**Formation energy, maximum zone-centre phonon frequency without LO shift and minimum direct gap in crystals of two elements**

This table covers 7 crystals of two elements. It gives their formation energy, maximum zone-centre phonon frequency without LO shift and minimum direct gap, calculated with vdW-DF-C09. The program was SIESTA.

```json
[
  {"crystal": "CdSb2", "structure": "Pna2_1", "formation energy (eV/atom)": 0.1610, "max. phonon at Γ, no LO shift (cm⁻¹)": 196.6, "minimum direct gap (eV)": 0.657},
  {"crystal": "Mg2Si", "structure": "antifluorite", "formation energy (eV/atom)": -0.1603, "max. phonon at Γ, no LO shift (cm⁻¹)": 285.9, "minimum direct gap (eV)": 1.923},
  {"crystal": "GaAs", "structure": "zinc blende", "formation energy (eV/atom)": -0.3199, "max. phonon at Γ, no LO shift (cm⁻¹)": 267.7, "minimum direct gap (eV)": 0.254},
  {"crystal": "CdSe", "structure": "zinc blende", "formation energy (eV/atom)": -0.5293, "max. phonon at Γ, no LO shift (cm⁻¹)": 180.6, "minimum direct gap (eV)": 0.589},
  {"crystal": "ZnS", "structure": "P6_3mc", "formation energy (eV/atom)": -0.9064, "max. phonon at Γ, no LO shift (cm⁻¹)": 343.6, "minimum direct gap (eV)": 2.284},
  {"crystal": "WO3", "structure": "ReO3 type", "formation energy (eV/atom)": -2.2962, "max. phonon at Γ, no LO shift (cm⁻¹)": 590.7, "minimum direct gap (eV)": 1.557},
  {"crystal": "MgO", "structure": "rock salt", "formation energy (eV/atom)": -3.0810, "max. phonon at Γ, no LO shift (cm⁻¹)": 391.8, "minimum direct gap (eV)": 4.500}
]
```

As a rule, the formation energy is lower where the maximum zone-centre phonon frequency without LO shift is higher. The rule is not strict. An exception: Mg2Si has a higher maximum zone-centre phonon frequency without LO shift than CdSe (285.9 cm⁻¹ against 180.6 cm⁻¹). Its formation energy is higher all the same (-0.1603 eV/atom against -0.5293 eV/atom). The highest formation energy belongs to CdSb2, at 0.1610 eV/atom. The lowest formation energy belongs to MgO, at -3.0810 eV/atom.